The maximum shift of a host atom and density of states near the Fermi level of carbon interstitials

The values in the table are the maximum shift of a host atom and density of states near the Fermi level of 8 carbon interstitials, each calculated with PBE in VASP.

```
crystal   crystal structure                            defect  max. shift of a host atom (Å)  DOS within 0.4 eV of the Fermi level (states/eV per atom)
Zr3O                 P6_322  C interstitial, cell of 25 atoms                            0.0                                                       0.69
MoSiGe                 I4mm  C interstitial, cell of 28 atoms                            0.2                                                       0.24
Ta2NbC3              I4/mmm  C interstitial, cell of 31 atoms                            0.3                                                       0.33
TaSi3C4                P3m1  C interstitial, cell of 33 atoms                            0.4                                                       0.19
TiVC2                  R-3m  C interstitial, cell of 29 atoms                            0.5                                                       0.36
HfTi2CN2               P3m1  C interstitial, cell of 25 atoms                            0.7                                                       0.35
WB2                P6_3/mmc  C interstitial, cell of 49 atoms                            0.8                                                       0.28
Ti4TeS3               P-6m2  C interstitial, cell of 33 atoms                            0.8                                                       0.75
```

Among these crystals, the C interstitial in Ti4TeS3 had the highest density of states near the Fermi level, at 0.75 states/eV per atom, and the C interstitial in TaSi3C4 the lowest, at 0.19 states/eV per atom. There was no obvious pattern connecting the maximum shift of a host atom to the density of states near the Fermi level in this set. For the 4 crystals that contain carbon, the average density of states near the Fermi level was 0.31 states/eV per atom. The remaining crystals averaged 0.49 states/eV per atom.